Results for films with (11-20) faces that contain sulfur: ionisation energy, band gap and electron affinity

The table lists the ionisation energy, band gap and electron affinity of 16 films with (11-20) faces that contain sulfur, calculated with HSE06 in VASP. Before these calculations, we relax all crystal structures with PBEsol.

| crystal | crystal structure | film | ionisation energy (eV) | band gap (eV) | electron affinity (eV) |
|---|---|---|---|---|---|
| Sn2SeS(11-20) | R-3m | 8.3 Å | 4.84 | 1.23 | 3.610 |
| CdHgTeS(11-20) | P3m1 | 6.6 Å | 6.06 | 2.16 | 3.902 |
| ZnHgS2(11-20) | – | 8 Å, S at the surface | 6.48 | 2.43 | 4.054 |
| NaBiS2(11-20) | R-3m | 4.0 Å | 5.38 | 3.09 | 2.289 |
| SnPbSeS(11-20) | R3m | 6.3 Å | 4.43 | 0.62 | 3.814 |
| Mg4TeSeS2(11-20) | P3m1 | 4.2 Å | 6.78 | 3.95 | 2.831 |
| SnPbTeS(11-20) | R3m | 8.6 Å | 4.77 | 1.30 | 3.469 |
| Mg2TeS(11-20) | P3m1 | 10.7 Å | 6.19 | 3.26 | 2.930 |
| Hg2SeS(11-20) | P3m1 | 8.5 Å | 6.07 | 1.67 | 4.402 |
| MgCdSeS(11-20) | R3m | 8.3 Å | 6.81 | 3.24 | 3.577 |
| CdHgS2(11-20) | P3m1 | 6.2 Å | 6.51 | 2.65 | 3.864 |
| ScInTeS(11-20) | – | 7 Å, Te at the surface | 4.97 | 1.40 | 3.573 |
| CdSiCS(11-20) | P3m1 | 10.0 Å | 5.24 | 1.67 | 3.564 |
| PbS(11-20) | NiAs type | 10.2 Å | 4.45 | 0.22 | 4.235 |
| Pb2TeS(11-20) | R-3m | 8.7 Å | 5.04 | 1.65 | 3.394 |
| CdZnS2(11-20) | R3m | 9.8 Å | 6.71 | 3.07 | 3.645 |

Where the band gap is larger, the ionisation energy is mostly higher too. NaBiS2(11-20) departs from this tendency: its band gap is larger than that of ZnHgS2(11-20) (3.09 eV against 2.43 eV), yet its ionisation energy is lower (5.38 eV against 6.48 eV). PbS(11-20) marks the lower end of the band gap values with 0.22 eV, and Mg4TeSeS2(11-20) the upper end with 3.95 eV.